Here are density of states near the Fermi level and net spin moment per atom for 6 crystals that contain phosphorus. All values come from PBE calculations run in GPAW. All geometries had been relaxed with rev-vdW-DF2 before this step.

| crystal | DOS within 0.2 eV of the Fermi level (states/eV per atom) | net moment per atom (μB) |
|---|---|---|
| MoPI (P-6m2) | 0.79 | 0.3 |
| CrPI (P-6m2) | 0.65 | 0.8 |
| MoPF (P-6m2) | 0.81 | 0.1 |
| CrPI (R3m) | 0.60 | 0.7 |
| Mn2As3P2Cl3 (P31m) | 0.16 | 0.9 |
| Fe2PCl (P4mm) | 0.63 | 1.1 |

Net spin moment per atom and density of states near the Fermi level tend to move in opposite directions here: where the net spin moment per atom is larger, the density of states near the Fermi level is mostly lower. Compare CrPI (P-6m2) with CrPI (R3m): net spin moment per atom is 0.8 μB and 0.7 μB, density of states near the Fermi level is 0.65 states/eV per atom and 0.60 states/eV per atom. So CrPI (P-6m2) has the larger net spin moment per atom but the higher density of states near the Fermi level. The net spin moment per atom of Fe2PCl is largest in the table at 1.1 μB, while that of MoPF is smallest at 0.1 μB.